### Table of outward shift of the neighbours and density of states near the Fermi level for point defects in crystals that contain copper

The table holds calculated outward shift of the neighbours and density of states near the Fermi level. It covers 12 point defects in crystals that contain copper. The calculations used PBEsol in the unnamed plane-wave code.

\begin{tabular}{lrrrr}
\hline
crystal & crystal structure & defect & mean outward shift of neighbours (Å) & DOS within 0.4 eV of the Fermi level (states/eV per atom) \\
\hline
Cu3Sn & P6\_3/mmc & Cu vacancy, cell of 23 atoms & -0.02 & 0.28 \\
AlCu3 & P2\_1/m & Cu vacancy (next to 5 Al and 7 Cu), cell of 31 atoms & -0.02 & 0.29 \\
Cu5AgSn2 & Pmm2 & Sn vacancy (site 2 of 2), cell of 31 atoms & -0.09 & 0.30 \\
SrCu2O3 & Cmmm & O vacancy (6-fold site), cell of 35 atoms & -0.01 & 0.33 \\
BaCuAs & P6\_3/mmc & As vacancy, cell of 23 atoms & 0.31 & 0.41 \\
NiCuPd4Sn2 & Pmmm & Sn-on-Pd antisite (site 1 of 3), cell of 32 atoms & 0.04 & 0.49 \\
ZnCuS2 & P-4m2 & S vacancy, cell of 31 atoms & 0.55 & 0.49 \\
In5CuSe8 & F-43m & In vacancy (4-fold site), cell of 27 atoms & -0.15 & 0.56 \\
CoCuSn2 & P-3m1 & Sn-on-Cu antisite, cell of 36 atoms & 0.13 & 0.58 \\
Ni4CuAuSn2 & R-3m & Ni-on-Sn antisite, cell of 32 atoms & -0.06 & 0.69 \\
Fe2Co3Cu3 & P4mm & Co vacancy (next to 4 Co, 4 Cu and 4 Fe), cell of 31 atoms & -0.01 & 0.83 \\
TiCu & P4/mmm & Cu vacancy, cell of 31 atoms & -0.01 & 1.19 \\
\hline
\end{tabular}

The density of states near the Fermi level ranges from 0.28 states/eV per atom for the Cu vacancy in Cu3Sn to 1.19 states/eV per atom for the Cu vacancy in TiCu. The density of states near the Fermi level does not predict the outward shift of the neighbours here. No clear tendency is visible.